## Results for crystals that contain aluminium: basal-plane phonon-limited electron mobility at 300 K and longitudinal speed of sound

The following 9 crystals that contain aluminium are shown with basal-plane phonon-limited electron mobility at 300 K and longitudinal speed of sound. The calculations used PBEsol and were run in Quantum ESPRESSO 7.5. The mobility also draws on other calculations: HSE06 bands from VASP, and GGA electron–phonon couplings from Quantum ESPRESSO.

\begin{tabular}{lrrr}
\hline
crystal & structure & basal-plane phonon-limited electron mobility at 300 K (cm²/(V s)) & longitudinal speed of sound (km/s) \\
\hline
Sc2AlN3 & P-3m1 & 585 & 10.093 \\
AlB2P3 & I-4m2 & 353 & 9.602 \\
GaAlN2 & P4/mmm & 916 & 9.201 \\
YScAl2N4 & R-3m & 367 & 8.927 \\
InAlN2 & R-3m & 1027 & 7.628 \\
ScAlIn2N4 & R3m & 337 & 7.367 \\
AlIn2N3 & P3m1 & 1546 & 6.279 \\
GaAlAs2 & R3m & 4249 & 5.286 \\
AlInAs2 & P-4m2 & 3256 & 4.724 \\
\hline
\end{tabular}

- At 10.093 km/s, the longitudinal speed of sound of Sc2AlN3 is the highest here. The longitudinal speed of sound of AlInAs2, 4.724 km/s, is the lowest.
- Crystals with a higher basal-plane phonon-limited electron mobility at 300 K mostly have a lower longitudinal speed of sound.
- Sc2AlN3 and ScAlIn2N4 go against this. The basal-plane phonon-limited electron mobility at 300 K of Sc2AlN3 is higher, 585 cm²/(V s) against 337 cm²/(V s). Yet its longitudinal speed of sound is higher, 10.093 km/s against 7.367 km/s.
- The table can be split by whether the crystals contain indium. The 4 that do have a mean longitudinal speed of sound of 6.500 km/s. The others have a mean of 8.622 km/s.